# The density, mean nearest-neighbour distance and band gap of crystals of three elements

Here I collect 8 crystals of three elements together with their density, mean nearest-neighbour distance and band gap. All values come from my own HSE12s calculations in VASP 6.6.1.

```
crystal     structure  density (g/cm³)  mean nearest-neighbour distance (Å)  band gap (eV)
Li2GaRh         F-43m              5.9                               2.5688            0.0
GaInAs2          P3m1              5.4                               2.5043            0.5
ZrIrAs   half-Heusler             10.6                               2.6330            1.2
ZnCdO2          P-6m2              6.4                               2.1280            1.5
CuInS2          I-42d              4.7                               2.3855            1.6
SnPbO3            R3m              9.1                               2.0963            3.0
PbTiO3            R3m              8.2                               1.9760            3.5
KNO3              R3m              2.1                               1.5538            5.6
```

On the whole, crystals with a larger mean nearest-neighbour distance have a smaller band gap, though the rule is not strict. I would point to ZrIrAs and Li2GaRh as a case that goes against this. Although ZrIrAs has the larger mean nearest-neighbour distance (2.6330 Å, compared with 2.5688 Å), its band gap (1.2 eV) is larger than that of Li2GaRh (0.0 eV). I find the largest mean nearest-neighbour distance for ZrIrAs, at 2.6330 Å, and the smallest for KNO3, at 1.5538 Å.